Crystals with the cubic perovskite structure that contain oxygen compared by Young's modulus, longitudinal speed of sound and elastic constant C44

Below are calculated values of Young's modulus, longitudinal speed of sound and elastic constant C44 for 13 crystals with the cubic perovskite structure that contain oxygen. The calculations used rigid-ion Morse in LAMMPS.

| crystal | Young's modulus (GPa) | longitudinal speed of sound (km/s) | C44 (GPa) |
|---|---|---|---|
| BaSiO3 | 204 | 6.9 | 188.7 |
| BaTiO3 | 223 | 6.8 | 130.5 |
| CaGeO3 | 313 | 8.7 | 155.6 |
| SrSnO3 | 232 | 6.7 | 88.6 |
| MgTiO3 | 258 | 9.3 | 111.1 |
| CaTiO3 | 263 | 9.0 | 121.7 |
| SrTiO3 | 243 | 7.7 | 125.9 |
| BaGeO3 | 245 | 6.7 | 159.7 |
| CaSnO3 | 236 | 7.3 | 81.2 |
| SrZrO3 | 256 | 7.8 | 71.9 |
| SrGeO3 | 280 | 7.5 | 157.9 |
| BaZrO3 | 262 | 7.2 | 82.8 |
| BaSnO3 | 231 | 6.2 | 97.5 |

The elastic constant C44 is highest for BaSiO3, with 188.7 GPa. It is lowest for SrZrO3, with 71.9 GPa. Knowing the elastic constant C44 of a crystal in this table says little about its longitudinal speed of sound. The mean elastic constant C44 is 157.7 GPa for the 3 crystals that contain germanium. It is 110.0 GPa for the remaining ones.